We compute the Poisson's ratio, elastic constant C33 and transverse speed of sound of 10 crystals that contain oxygen with SevenNet-0, using SevenNet 0.13.0, and collect the results in the table.

| crystal | Poisson's ratio | C33 (GPa) | transverse speed of sound (km/s) |
|---|---|---|---|
| CaSnSO2 (P4/mmm) | 0.271 | 165.2 | 3.60 |
| Sr2TiPbO6 (P4/mmm) | 0.259 | 257.1 | 3.46 |
| Mg2Zn3O5 (I-4m2) | 0.350 | 144.5 | 3.06 |
| PbAs2O6 (P-31m) | 0.298 | 124.7 | 2.78 |
| MgHf2ZnO6 (R3) | 0.337 | 208.9 | 2.69 |
| Sr2TiPbO6 (P4mm) | 0.273 | 72.5 | 2.69 |
| GaIn2BiO6 (R3) | 0.333 | 159.5 | 2.52 |
| Sr2LiRuO6 (I4/m) | 0.350 | 124.4 | 2.49 |
| AlBi3O6 (R3) | 0.410 | 78.2 | 1.36 |
| CsKGeH6O6 (R3) | 0.384 | 25.6 | 1.35 |

Sr2TiPbO6 (P4/mmm) shows the highest elastic constant C33 in the table (257.1 GPa), while CsKGeH6O6 shows the lowest (25.6 GPa). A higher elastic constant C33 tends to go with a higher transverse speed of sound in this set. An exception is MgHf2ZnO6, whose elastic constant C33 of 208.9 GPa is higher than that of Mg2Zn3O5 (144.5 GPa), while its transverse speed of sound, 2.69 km/s, is lower than that of Mg2Zn3O5, 3.06 km/s.